Computed Young's modulus, Poisson's ratio, Debye temperature and longitudinal speed of sound across crystals that contain zirconium

For 11 crystals that contain zirconium, the Young's modulus, Poisson's ratio, Debye temperature and longitudinal speed of sound were calculated with PET-OMAD-S using UPET. The results are given below.

| crystal | structure | Young's modulus (GPa) | Poisson's ratio | elastic Debye temperature (K) | longitudinal speed of sound (km/s) |
|---|---|---|---|---|---|
| Zr3MoC4 | C2/m | 376.4 | 0.2355 | 661 | 7.78 |
| ZrNbN2 | Pmm2 | 391.9 | 0.2507 | 661 | 7.78 |
| Zr2TiN3 | Immm | 334.1 | 0.2694 | 653 | 7.81 |
| ZrTiWSi6 | P2 | 266.0 | 0.2162 | 564 | 6.92 |
| ZrHf3N4 | P-6m2 | 374.1 | 0.2417 | 511 | 5.97 |
| ScZrNi4Si4 | Cmmm | 170.1 | 0.3216 | 461 | 6.41 |
| ZrTi2VSi4 | Pmmm | 134.8 | 0.3342 | 435 | 6.38 |
| Zr2Hf2N3 | R3m | 248.1 | 0.2891 | 427 | 5.58 |
| Zr2Ta2CN | P3m1 | 207.3 | 0.3079 | 369 | 5.15 |
| ZrTiSiGe | Pmmm | 99.0 | 0.3626 | 323 | 5.28 |
| ZrHfPb4 | P-1 | 55.6 | 0.3734 | 148 | 2.86 |

The highest Poisson's ratio in the table belongs to ZrHfPb4, at 0.3734. The lowest Poisson's ratio belongs to ZrTiWSi6, at 0.2162. Across the table, the Poisson's ratio generally falls as the Young's modulus rises. ZrNbN2 and ZrTiWSi6 run against this tendency: ZrNbN2 has the higher Young's modulus (391.9 GPa against 266.0 GPa), yet its Poisson's ratio is higher (0.2507 against 0.2162).